## Crystals that contain nitrogen: band gaps

Below are the band gaps of 15 crystals that contain nitrogen. The values are results of r2SCAN calculations carried out with GPAW. Before the calculations, the structures were relaxed using PBE+D3(BJ). Unlike the other columns, the mean atomic mass is not calculated but taken from the formula.

| crystal | structure | band gap (eV) | mean atomic mass (u) |
|---|---|---|---|
| LiAsNF | R3m | 1.8 | 29 |
| AlBPN | P-6m2 | 0.3 | 21 |
| LiInNCl | R3m | 1.4 | 43 |
| AgAsNF | R3m | 1.1 | 54 |
| TiIN | Pmmn | 0.0 | 63 |
| ZnGeN2 | P-6m2 | 0.0 | 42 |
| NbAlBr2N2 | Pm | 1.4 | 51 |
| ZnSnN2 | P-6m2 | 0.0 | 53 |
| LiGaNCl | R3m | 2.9 | 32 |
| LiAlNCl | R3m | 4.9 | 21 |
| LiYNCl | R3m | 3.9 | 36 |
| GaBPN | P-6m2 | 0.4 | 31 |
| NaAsNF | R3m | 1.8 | 33 |
| FeB3N4 | P-6m2 | 0.0 | 18 |
| ZnSiN2 | P-6m2 | 0.0 | 30 |

The band gap decreases steadily along LiAlNCl 4.9 eV, LiGaNCl 2.9 eV, LiInNCl 1.4 eV, in which a single element is replaced by the heavier members of its group. Comparing the mean atomic mass with the band gap for these crystals gives no clear relation. For the 4 crystals that contain chlorine, the mean band gap is 3.3 eV. The rest have a mean of 0.6 eV.